What follows is a table of surface energy and density of states near the Fermi level for 10 films that contain tantalum, computed with GPAW at the r2SCAN level.

```
crystal	crystal structure	film	surface energy (J/m²)	DOS within 0.2 eV of the Fermi level (states/eV per atom)
MgTaN2(110)	P4/mmm	10.9 Å	1.3	0.17
Ta2NbIr(110)	Heusler	9.0 Å	2.7	0.71
Ta3Ru(110)	P4/mmm	4.5 Å	2.8	1.05
TaAsO(010)	P2_1/c	8.4 Å	0.9	0.25
TaO2(110)	I4_1/amd	7.1 Å	2.0	0.10
TiTaC(11-20)	P3m1	7.6 Å	3.1	0.66
TaC(110)	zinc blende	13.6 Å	2.4	0.32
TaB2(11-20)	P6/mmm	4.6 Å	2.6	0.33
Ta5NbN6(10-10)	P-62m	4.5 Å	3.5	0.96
TaNb3O8(010)	Cmmm	7.0 Å	1.1	0.52
```

Across the table, crystals with a higher surface energy tend to have a higher density of states near the Fermi level as well, although the trend is not strict. One departure from this trend is TaO2(110): its surface energy of 2.0 J/m² is higher than that of TaAsO(010) (0.9 J/m²), yet its density of states near the Fermi level, 0.10 states/eV per atom, is lower than the 0.25 states/eV per atom of TaAsO(010). Among the crystals listed, the highest density of states near the Fermi level belongs to Ta3Ru(110) (1.05 states/eV per atom) and the lowest density of states near the Fermi level to TaO2(110) (0.10 states/eV per atom). Taken together, the 3 crystals in the table that contain niobium reach a mean density of states near the Fermi level of 0.73 states/eV per atom, while the others average 0.41 states/eV per atom.